## Calculated maximum atomic spin moment and substitution energy of point defects in crystals that contain titanium

GPAW 26.7.0 calculations at the PBEsol level were carried out for 9 point defects in crystals that contain titanium, and the resulting maximum atomic spin moment and substitution energy are tabulated below.

```
crystal   crystal structure                      defect  max. spin moment of an atom (μB)  substitution energy (eV)
TiMo              CsCl type  Mn-doped, cell of 32 atoms                               1.1                      -0.2
Ti                      fcc  Mn-doped, cell of 27 atoms                               2.6                       0.4
TiNbH4                 R-3m  Mn-doped, cell of 24 atoms                               1.3                       1.7
TiAlCo4               F-43m  Pb-doped, cell of 24 atoms                               0.6                       2.0
RbKTiCl6              F-43m   V-doped, cell of 36 atoms                               1.0                       2.4
TiTa2C3              I4/mmm  Mn-doped, cell of 30 atoms                               1.9                       3.2
TiSiO4                 Cmmm   N-doped, cell of 24 atoms                               0.2                       4.9
Ti3VO8                 Cmmm  Bi-doped, cell of 24 atoms                               0.8                       6.4
MgTiO3                  R3c  In-doped, cell of 40 atoms                               0.1                       6.9
```

- The maximum atomic spin moment ranges from 0.1 μB for In-doped MgTiO3 to 2.6 μB for Mn-doped Ti.
- The substitution energy is mostly lower where the maximum atomic spin moment is larger.
- Against this trend, the substitution energy of Mn-doped TiTa2C3 (3.2 eV) is higher than that of Mn-doped TiMo (-0.2 eV), even though the maximum atomic spin moment of Mn-doped TiTa2C3 (1.9 μB) is larger than that of Mn-doped TiMo (1.1 μB).
- For the 3 crystals that contain oxygen, the maximum atomic spin moment averages 0.4 μB, whereas the remaining crystals average 1.4 μB.